## Crystals of space group Pm: shear modulus, bulk modulus and volume per atom

This table gives the shear modulus, bulk modulus and volume per atom of 10 crystals of space group Pm. The figures were calculated, using Stillinger-Weber within LAMMPS 22 Jul 2025.

```
crystal	shear modulus (GPa)	bulk modulus (GPa)	volume per atom (Å³)
ZnCd3SeS3	39.0	64.6	24.29
Zn2Cd4Se3S3	36.0	65.2	24.49
Zn4TeSe2S	33.7	78.8	23.57
Cd4TeSe2S	29.2	51.8	28.39
Zn3HgSeS3	27.5	75.4	21.88
Zn7HgSe8	27.4	65.1	23.39
Zn2CdHgSe4	26.2	59.8	25.17
Zn3Cd3Te4SeS	25.2	56.9	28.42
Zn3Cd3Te4Se2	24.7	55.3	28.99
Hg4TeSe2S	18.1	52.0	28.59
```

The volume per atom ranges from 21.88 Å³ for Zn3HgSeS3 up to 28.99 Å³ for Zn3Cd3Te4Se2. The bulk modulus and the volume per atom tend to move in opposite directions: a higher bulk modulus mostly goes with a smaller volume per atom.

One case running against this is Zn3Cd3Te4Se2, whose bulk modulus (55.3 GPa) exceeds that of Cd4TeSe2S (51.8 GPa) while its volume per atom (28.99 Å³) is larger than that of Cd4TeSe2S (28.39 Å³). Down the group, the volume per atom climbs steadily: Zn4TeSe2S 23.57 Å³, Cd4TeSe2S 28.39 Å³, Hg4TeSe2S 28.59 Å³. Calculations of this kind do not show whether all of these crystals can actually be made, and some of them exist only on paper.